For 15 crystals that contain niobium, the maximum zone-centre phonon frequency without LO shift and mean nearest-neighbour distance given here were computed with MACE-MPA-0, using MACE. The column of mean atomic masses is derived from the formulas and is independent of the calculations.

\begin{tabular}{lrrr}
\hline
crystal & max. phonon at Γ, no LO shift (cm⁻¹) & mean atomic mass (u) & mean nearest-neighbour distance (Å) \\
\hline
SrNb3C6 (R3m) & 1115.36 & 43.8 & 1.746 \\
LuNbO4 (P2\_1) & 733.18 & 55.3 & 2.044 \\
ZrHfNbGeO8 (I-4) & 666.62 & 46.9 & 1.928 \\
NbAlW3N5 (P3m1) & 646.02 & 74.1 & 2.135 \\
TaNbN2 (Pmm2) & 581.66 & 75.5 & 2.220 \\
Ta3Nb3V2N8 (P3m1) & 566.48 & 64.7 & 2.183 \\
ZrTaNb5N7 (Cm) & 554.46 & 59.6 & 2.176 \\
K3Ta2NbS9 (P4/mmm) & 337.06 & 57.4 & 2.628 \\
NbSi (Cmmm) & 331.47 & 60.5 & 2.588 \\
NbMnAlCo (F-43m) & 321.83 & 58.4 & 2.585 \\
NbAlMo (P3m1) & 273.22 & 71.9 & 2.732 \\
TaNb3As4 (Cm) & 247.42 & 94.9 & 2.616 \\
NbMo (P2/m) & 236.95 & 94.4 & 2.752 \\
Nb2Se5 (Pbam) & 234.91 & 83.0 & 2.472 \\
NbW3 (Cu3Au type) & 180.57 & 161.1 & 2.906 \\
\hline
\end{tabular}

- The largest mean nearest-neighbour distance in the set belongs to NbW3 (2.906 Å), and the smallest belongs to SrNb3C6 (1.746 Å).
- Sorting the table by mean nearest-neighbour distance shows the maximum zone-centre phonon frequency without LO shift changing in the opposite direction in most cases, if not in all.
- Compare K3Ta2NbS9 with Nb2Se5. The former has the larger mean nearest-neighbour distance, 2.628 Å against 2.472 Å, but its maximum zone-centre phonon frequency without LO shift is higher, 337.06 cm⁻¹ against 234.91 cm⁻¹.